### Results for change in volume per atom and distance to the site's neighbours of point defects in crystals that contain tin

The following table gives the calculated change in volume per atom and distance to the site's neighbours of 12 point defects in crystals that contain tin. The calculations were carried out with CHGNet 0.3.0+D3(BJ) in the chgnet package.

```
crystal    crystal structure                                           defect  change in volume (%)  mean distance to neighbours (Å)
PtSn3S8                 C2/m                       Sb-doped, cell of 24 atoms                   0.6                           2.6555
Sn3Se4S2               P-3m1                        P-doped, cell of 36 atoms                  -0.2                           2.5930
SiSn                    P3m1                                         16.7% Al                   0.9                           2.6587
ZrSnS4                  P3m1                                         2.78% Sb                   0.2                           2.6027
HfSn4S10               P-3m1                                         3.33% Sb                   0.3                           2.5882
Cd2SnO4                 Pbam                       Ga-doped, cell of 28 atoms                  -0.9                           2.1765
Cu2ZnSnS4                I-4                       Bi-doped, cell of 40 atoms                   0.9                           2.6414
SnS2               CdI2 type  25% P, −1.6% biaxial strain in the (0001) plane                  -1.2                           2.5849
Si6SnC7                  R3m                                          14.3% B                   1.3                           2.1725
Sn4Se5S3                  Cm                       Br-doped, cell of 24 atoms                   2.3                           2.8899
Rb2Sn2O3                R-3m                                         12.5% Bi                   2.0                           2.0924
SnSeS                   C2/m                                         12.5% Nb                  -1.8                           2.5567
```

Among the crystals listed, Br-doped Sn4Se5S3 has the largest change in volume per atom, at 2.3 %, whereas the smallest change in volume per atom, -1.8 %, belongs to SnSeS with 12.5% Nb. The values of the change in volume per atom are scattered without apparent order when they are set against the distance to the site's neighbours.